The table below lists the surface energy and work function of 12 films with (001) faces, calculated with PBEsol in VASP 6.6.1.

```
crystal        crystal structure    film  surface energy (J/m²)  work function (eV)
HfTi4N5(001)                Immm  22.7 Å                    2.9                 3.1
YbSi(001)                   Cmcm  15.3 Å                    1.0                 3.4
BaNi2As2(001)               C2/m  11.7 Å                    0.8                 4.2
Al4Ga(001)                  C2/m  18.2 Å                    1.0                 4.2
W(001)                     Pm-3n   3.1 Å                    3.7                 4.4
GaPd2(001)                  Pnma   7.8 Å                    1.7                 4.6
GaBi(001)                 P4/nmm   4.7 Å                    0.3                 4.7
GeC(001)               rock salt   6.5 Å                    0.9                 4.8
NiS(001)               rock salt  18.6 Å                    0.5                 5.2
Pd(001)                      fcc   9.8 Å                    1.9                 5.2
PtP2(001)                   Pa-3   8.5 Å                    1.7                 5.3
Pt2Mo(001)                  Immm   4.1 Å                    2.8                 5.7
```

The work function and the surface energy do not appear to be related in any clear way here.